## Computed formation energy and lattice parameter a of crystals of space group Pmm2 that contain nitrogen

Below are PBEsol values of formation energy and lattice parameter a for 10 crystals of space group Pmm2 that contain nitrogen, obtained with CP2K.

```
crystal	formation energy (eV/atom)	a (Å)
ScAlN2	-1.69	3.02
TaVN2	-1.42	2.76
NbVN2	-1.38	2.75
HfTiMo2N4	-1.27	2.93
ZrHfMo2N4	-1.26	3.00
Sc3AlIn2N6	-1.16	3.17
ScInN2	-0.96	3.25
AlGaInN3	-0.68	3.27
TaCrCN	-0.61	2.74
AlB3Sb2N2	0.24	2.79
```

Among these crystals, AlGaInN3 shows the largest lattice parameter a and TaCrCN the smallest, with 3.27 Å and 2.74 Å. Here the lattice parameter a does not follow the formation energy in any evident way. Crystals that contain indium (3 in total) average 3.23 Å in lattice parameter a, the others 2.86 Å.